**Distance to the site's neighbours and change in volume per atom across tin-doped crystals**

I ran PBE calculations in VASP on 17 tin-doped crystals, and the table below collects their distance to the site's neighbours and change in volume per atom.

| crystal | crystal structure | defect | mean distance to neighbours (Å) | change in volume (%) |
|---|---|---|---|---|
| Ag | fcc | Sn-doped, cell of 27 atoms | 2.973 | 0.90 |
| ZnIn2Te4 | I-4 | Sn-doped, −1.6% biaxial strain in the (001) plane, cell of 35 atoms | 2.925 | 0.34 |
| AlGa2In2Sb5 | Cm | Sn-doped, cell of 30 atoms | 2.901 | 0.91 |
| AlPt3 | I4/mcm | Sn-doped, cell of 32 atoms | 2.843 | 1.37 |
| AlGaSbAs | P3m1 | Sn-doped, cell of 36 atoms | 2.775 | 1.65 |
| InP | Imm2 | Sn-doped, −1.2% biaxial strain in the (110) plane, cell of 32 atoms | 2.739 | 1.34 |
| GaInSbP | Pmm2 | Sn-doped, cell of 32 atoms | 2.713 | -0.13 |
| Al2SbAs | P3m1 | Sn-doped, cell of 36 atoms | 2.635 | -0.11 |
| Ge | diamond | Sn-doped, cell of 32 atoms | 2.633 | 1.30 |
| Al6SbAs5 | P3m1 | Sn-doped, cell of 48 atoms | 2.615 | 1.05 |
| Si | Ia-3 | Sn-doped, cell of 32 atoms | 2.605 | 1.90 |
| Co | fcc | Sn-doped, cell of 27 atoms | 2.601 | 2.75 |
| AlCuRu | half-Heusler | Sn-doped, cell of 24 atoms | 2.533 | 1.80 |
| Cs2GeCl6 | Fm-3m | Sn-doped, cell of 36 atoms | 2.478 | 1.14 |
| Sc3InN4 | C2/m | Sn-doped, cell of 32 atoms | 2.258 | -0.42 |
| Ti3MnO8 | P6_3mc | Sn-doped, cell of 24 atoms | 2.086 | 2.57 |
| BaAlSiH | P3m1 | Sn-doped, +0.5% biaxial strain in the (0001) plane, cell of 36 atoms | 1.935 | 0.80 |

There is no evident trend connecting the distance to the site's neighbours with the change in volume per atom in these data. Sn-doped Al2SbAs and Sn-doped Si have nearly the same distance to the site's neighbours (2.635 Å and 2.605 Å), but clearly different changes in volume per atom: -0.11 % and 1.90 %. The distance to the site's neighbours is largest for Sn-doped Ag and smallest for Sn-doped BaAlSiH, at 2.973 Å and 1.935 Å respectively.